We computed the surface energy and mean nearest-neighbour distance of 12 films that contain selenium at the PET-OMAD-S level in UPET, and the table gathers the values.

```
crystal            crystal structure    film  surface energy (J/m²)  mean nearest-neighbour distance (Å)
Zn3SeS2(11-20)                  P3m1   7.7 Å                   0.44                                2.290
ZnHgSeS(11-20)                  P3m1   4.0 Å                   0.17                                2.340
Zn5TeSe2S2(100)                 Imm2   8.0 Å                   0.37                                2.356
AlTlSeS(11-20)                   R3m   3.7 Å                   0.14                                2.530
ZnHgTeSe(11-20)                  R3m   6.6 Å                   0.17                                2.530
TaPbSe2(11-20)                 P-6m2   5.2 Å                   0.91                                2.631
Pb6SeS5(10-10)                 P-3m1   3.7 Å                   0.47                                2.637
Ge2SnTe2Se(11-20)               P3m1   6.3 Å                   0.47                                2.676
MgSe(001)                  rock salt  16.3 Å                   0.37                                2.680
Cd2HgTe2Se(11-20)               P3m1   6.7 Å                   0.24                                2.692
Hg6Te5Se(010)                     Cm  20.5 Å                   0.15                                2.734
Pb5Te2Se2S(010)                  R3m   8.8 Å                   0.32                                2.862
```

The surface energy is highest for TaPbSe2(11-20) (0.91 J/m²) and lowest for AlTlSeS(11-20) (0.14 J/m²). The surface energy and the mean nearest-neighbour distance vary largely independently of each other across the table. Splitting the table, we find a mean surface energy of 0.57 J/m² for the 3 crystals that contain lead and of 0.28 J/m² for all others.